Volume per atom and minimum direct gap for a set of crystals that contain nitrogen

The table below lists the volume per atom and minimum direct gap of 15 crystals that contain nitrogen, as calculated with PBE in VASP 6.6.1.

| crystal | volume per atom (Å³) | minimum direct gap (eV) |
|---|---|---|
| Cs2Zn3SeN2 (P6/mmm) | 31.1 | 0.3 |
| LaScAlN3 (I4mm) | 13.5 | 0.4 |
| Ge2SnN4 (Imma) | 11.4 | 0.5 |
| V3In3N8 (P-6) | 15.3 | 0.8 |
| Zr3Hf3N8 (Imm2) | 13.5 | 0.9 |
| Sc5In3N8 (Pmm2) | 12.1 | 1.0 |
| Ca3VN3 (Cmcm) | 16.1 | 1.0 |
| Zr3Sn3N8 (R3) | 15.9 | 1.1 |
| AlGa3InN5 (Imm2) | 12.3 | 1.2 |
| Si2GePbN4O2 (P1) | 14.4 | 1.6 |
| LuAlGaN3 (Imm2) | 10.7 | 1.7 |
| Sc4AlIn2N7 (R3m) | 11.5 | 1.7 |
| LuAl2N3 (Immm) | 10.4 | 2.1 |
| ScBN2 (P3m1) | 10.3 | 2.1 |
| Al2BAsN4 (Pm) | 9.8 | 2.4 |

With 31.1 Å³, Cs2Zn3SeN2 shows the largest volume per atom of the set, while Al2BAsN4, with 9.8 Å³, shows the smallest. For most pairs of crystals in the table, the one with the larger volume per atom has the smaller minimum direct gap. Si2GePbN4O2 and Ge2SnN4 illustrate that the relation is not strict: Si2GePbN4O2 has the larger volume per atom of the two (14.4 Å³ against 11.4 Å³), yet the larger minimum direct gap (1.6 eV against 0.5 eV). Ca3VN3 is a further exception when compared with LaScAlN3. Its volume per atom is larger (16.1 Å³, compared with 13.5 Å³ for LaScAlN3), whereas its minimum direct gap is larger (1.0 eV, compared with 0.4 eV).